## Table of density, shear modulus, volume per atom and transverse speed of sound for elemental crystals

The table below lists the density, shear modulus, volume per atom and transverse speed of sound of 8 elemental crystals, which I calculated with optB88-vdW in VASP.

| crystal | density (g/cm³) | shear modulus (GPa) | volume per atom (Å³) | transverse speed of sound (km/s) |
|---|---|---|---|---|
| Ti (hcp) | 4.670 | 43 | 17.021 | 3.0 |
| Si (diamond) | 2.281 | 64 | 20.442 | 5.3 |
| Ti (fcc) | 4.674 | 36 | 17.004 | 2.8 |
| Te (P3_121) | 6.106 | 17 | 34.701 | 1.7 |
| Ge (P4_32_12) | 5.473 | 41 | 22.038 | 2.7 |
| Zr (fcc) | 6.610 | 32 | 22.917 | 2.2 |
| Ge (P6_3/mmc) | 4.953 | 39 | 24.348 | 2.8 |
| Hf (fcc) | 13.408 | 46 | 22.105 | 1.8 |

Crystals with a higher density tend to have a lower transverse speed of sound, although the trend is not without exceptions. For Zr and Te, the trend is reversed: Zr has the higher density of the two (6.610 g/cm³ and 6.106 g/cm³), but the transverse speed of sound of Zr (2.2 km/s) is higher than that of Te (1.7 km/s). Of the crystals in the table, Si has the highest transverse speed of sound (5.3 km/s) and Te the lowest (1.7 km/s).